The table holds the volume per atom and elastic constant C44 of 8 crystals that contain carbon. All values are my own calculations with PBEsol, run in CP2K 2026.2.

```
crystal    structure  volume per atom (Å³)  C44 (GPa)
Si5C            P3m1                16.716      56.43
MoSiC2          P3m1                11.543      76.71
Ti3SnC         Pm-3m                15.037      45.31
Ge7Sn8C        F-43m                28.211      33.58
TaC      zinc blende                13.712      91.09
Si3SnC4        P-43m                11.758     189.75
Si4Ge3C        P-43m                18.411      74.58
Ti3AlC         Pm-3m                14.274      87.84
```

- The largest volume per atom here belongs to Ge7Sn8C, at 28.211 Å³. At the other end is MoSiC2, with 11.543 Å³.
- As a rule, a higher elastic constant C44 goes with a smaller volume per atom in this table.
- TaC does not fit this: its elastic constant C44 is higher than that of MoSiC2 (91.09 GPa against 76.71 GPa), yet its volume per atom is larger (13.712 Å³ against 11.543 Å³).
- Si4Ge3C and Ti3SnC likewise break the pattern. Of the two, Si4Ge3C has the higher elastic constant C44, 74.58 GPa against 45.31 GPa for Ti3SnC. Even so, the volume per atom I obtained for Si4Ge3C, 18.411 Å³, is larger than the 15.037 Å³ of Ti3SnC.